### Crystals that contain magnesium, calculated elastic constant C12, shear modulus and density

The table lists elastic constant C12, shear modulus and density for 14 crystals that contain magnesium, calculated with MACE-MPA-0 in MACE 0.3.16.

| crystal | structure | C12 (GPa) | shear modulus (GPa) | density (g/cm³) |
|---|---|---|---|---|
| MgHfO3 | R-3 | 114.42 | 73.59 | 7.05 |
| CaMgPt6O8 | Pm-3 | 139.02 | 35.49 | 11.53 |
| MgAlGa3CdS8 | R3m | 60.70 | 27.96 | 3.73 |
| Mg3Hg5SeS7 | P3m1 | 43.04 | 15.27 | 5.50 |
| Mg3CdSiSnO8 | R3m | 110.17 | 62.85 | 4.77 |
| Lu2MgGa | Heusler | 45.05 | 29.41 | 7.96 |
| Mg7V | Fm-3m | 35.65 | 19.84 | 2.12 |
| MgZnTe2 | R3m | 29.19 | 15.92 | 4.44 |
| MgCu3O4 | P3m1 | 130.84 | 21.59 | 4.91 |
| Mg4Cu4AsP3 | P-43m | 63.55 | 29.35 | 4.30 |
| MgCu4S5 | R3m | 59.30 | 17.18 | 3.84 |
| Mg3ZnO4 | P3m1 | 103.55 | 47.73 | 3.43 |
| MgMn2GaNi4 | R-3m | 100.98 | 43.37 | 7.18 |
| MgPt6PbO8 | Pm-3 | 142.00 | 61.23 | 12.83 |

The elastic constant C12 and the shear modulus largely follow each other: a higher elastic constant C12 usually comes with a higher shear modulus. MgCu3O4 departs from this. Its elastic constant C12 is higher than that of MgMn2GaNi4 (130.84 GPa against 100.98 GPa), yet its shear modulus is lower (21.59 GPa against 43.37 GPa).

The 6 crystals that contain oxygen have a mean shear modulus of 50.41 GPa, the others one of 24.79 GPa. The shear modulus is highest for MgHfO3, at 73.59 GPa, and lowest for Mg3Hg5SeS7, at 15.27 GPa.